Using the unnamed code, the densities of 16 crystals that contain bismuth were calculated with PBE. The results are tabulated below. The mean atomic mass was obtained from the formula, not from the calculations.

| crystal | structure | density (g/cm³) | mean atomic mass (u) |
|---|---|---|---|
| PbBi | CsCl type | 10.81 | 208.09 |
| PtBi2 | P31m | 12.49 | 204.35 |
| LaOs4Bi12 | Im-3 | 11.91 | 200.45 |
| Au2SnBi | P-6m2 | 11.84 | 180.41 |
| Hg2BiBr | R-3m | 9.15 | 172.52 |
| Rb2Bi3 | Fmmm | 5.94 | 159.58 |
| Cu3Sn2Bi3 | P4mm | 9.46 | 131.87 |
| Au2BiSbSe4 | Cc | 6.73 | 130.07 |
| Zr3Mo3Bi2 | R32 | 10.21 | 122.44 |
| YMgBiSb | P4/nmm | 6.78 | 110.99 |
| MgScBiSb | P4/nmm | 6.51 | 100.00 |
| Sr2SnBiP2 | P4mm | 5.21 | 94.15 |
| GeSnBi2Sb2S8 | P2 | 5.07 | 79.24 |
| BiPSe2O2 | Cmmm | 6.06 | 71.65 |
| LaAl2BiO6 | R32 | 7.43 | 49.78 |
| ScAl2BiO6 | R3 | 6.25 | 40.39 |

Where the density is higher, the mean atomic mass is usually higher too. One exception is given by LaAl2BiO6 and Rb2Bi3, with values of density of 7.43 g/cm³ and 5.94 g/cm³ and values of mean atomic mass of 49.78 u and 159.58 u. Here the crystal with the higher density, LaAl2BiO6, has the lower mean atomic mass. Rb2Bi3 is less dense than LaAl2BiO6 although its atoms are heavier. This is explained by the room they take up: the volume per atom is 44.64 Å³ for Rb2Bi3 against 11.13 Å³ for LaAl2BiO6. Since density is mean atomic mass divided by volume per atom, the larger volume outweighs the heavier atoms. At the top of the range in density stands PtBi2 with 12.49 g/cm³. At the bottom stands GeSnBi2Sb2S8 with 5.07 g/cm³. Among the listed crystals, 4 contain antimony. Their mean density is 6.27 g/cm³, compared with 8.90 g/cm³ for the rest.